Below are the surface energy and mean nearest-neighbour distance of 15 films that contain nitrogen. The values are results of PET-MAD-S 1.6 calculations carried out with UPET 0.3.1.

```
crystal,crystal structure,film,surface energy (J/m²),mean nearest-neighbour distance (Å)
Hf4CN3(11-20),R-3m,8.0 Å,3.15,2.182
TiMoN(110),I4_1md,4.4 Å,3.12,1.959
AlGa4N5(100),I-4,3.5 Å,3.11,1.891
ZrHfCN(11-20),P3m1,4.8 Å,3.02,2.126
ZrHfN2(11-20),P-6m2,9.4 Å,2.66,2.187
Al5InN6(10-10),P31m,9.6 Å,2.35,1.859
Nb3CN2(001),Immm,9.4 Å,1.98,2.141
TaNb2CN2(001),Immm,18.9 Å,1.83,2.157
AlIn2N3(100),Cmc2_1,15.4 Å,1.63,1.969
GaInN2(11-20),P3m1,8.4 Å,1.41,1.956
AlGaB2N4(11-20),P3m1,7.2 Å,0.88,1.598
CsLaCdN2(100),Cmc2_1,5.6 Å,0.82,2.393
LaVN2F2(110),Imma,10.7 Å,0.69,1.875
In2PN(11-20),P3m1,3.8 Å,0.48,2.150
B2PN(11-20),P3m1,7.2 Å,0.12,1.629
```

Comparing the surface energy with the mean nearest-neighbour distance for these crystals gives no clear relation. The mean nearest-neighbour distance is largest for CsLaCdN2(100) (2.393 Å) and smallest for AlGaB2N4(11-20) (1.598 Å).